Films with (11-20) faces that contain sulfur: band gap, electron affinity and ionisation energy

The table below holds the band gap, electron affinity and ionisation energy for 7 films with (11-20) faces that contain sulfur. All values are computed with revTPSS in VASP 6.6.1. Before these calculations, the crystal structures were relaxed with PBEsol.

| crystal | crystal structure | film | band gap (eV) | electron affinity (eV) | ionisation energy (eV) |
|---|---|---|---|---|---|
| ZnS(11-20) | wurtzite | 11.3 Å | 2.812 | 3.34 | 6.16 |
| Zn2SeS(11-20) | P3m1 | 7.8 Å | 2.687 | 3.36 | 6.05 |
| Zn3Cd2Se2S3(11-20) | R3m | 4.0 Å | 2.685 | 3.34 | 6.02 |
| Hg2SeS(11-20) | P3m1 | 8.5 Å | 0.985 | 4.58 | 5.57 |
| Zn2TeS(11-20) | R3m | 6.1 Å | 1.797 | 3.73 | 5.53 |
| SnPbSeS(11-20) | R3m | 4.2 Å | 1.466 | 3.24 | 4.71 |
| PbS(11-20) | NiAs type | 8.1 Å | 0.952 | 3.44 | 4.39 |

Of all the crystals here, ZnS(11-20) has the highest ionisation energy (6.16 eV) and PbS(11-20) the lowest ionisation energy (4.39 eV). On the whole, a higher ionisation energy goes with a larger band gap in this table. Hg2SeS(11-20) has a higher ionisation energy than Zn2TeS(11-20) (5.57 eV against 5.53 eV), yet its band gap is smaller (0.985 eV against 1.797 eV).